# A survey of minimum direct gap and effective electron mass in crystals that contain selenium

Here we compare 10 crystals that contain selenium in terms of their minimum direct gap and effective electron mass. The values were computed with LDA, using VASP. These calculations start from structures previously relaxed with PBE+D3(BJ).

\begin{tabular}{lrr}
\hline
crystal & minimum direct gap (eV) & electron mass (mₑ) \\
\hline
Mo2SeS3 (P-3m1) & 1.585 & 0.645 \\
Bi4Se3SI4 (Pm) & 1.407 & 0.293 \\
MoTeSe (R3m) & 1.388 & 0.525 \\
Hf3SeS5 (P31m) & 1.325 & 0.497 \\
Mo2Se3S (P3m1) & 1.229 & 0.526 \\
Sn3Se2S4 (P3m1) & 1.017 & 0.322 \\
W4Te3Se5 (P3m1) & 0.978 & 0.442 \\
Sn3Se2S4 (P-1) & 0.967 & 0.332 \\
HgPbTeSe (P6\_3mc) & 0.604 & 0.776 \\
CdSe5 (Pmn2\_1) & 0.419 & 0.643 \\
\hline
\end{tabular}

No clear connection between the effective electron mass and the minimum direct gap emerges from these data. It is instructive to look at Mo2SeS3 and CdSe5. Their effective electron mass hardly differs (0.645 mₑ, 0.643 mₑ), but the minimum direct gap of Mo2SeS3 is 1.585 eV and that of CdSe5 is 0.419 eV.

For the 6 crystals that contain sulfur, the effective electron mass averages 0.436 mₑ. The other crystals in the table average 0.597 mₑ. In this set, no crystal exceeds HgPbTeSe in effective electron mass (0.776 mₑ), and none falls below Bi4Se3SI4 (0.293 mₑ).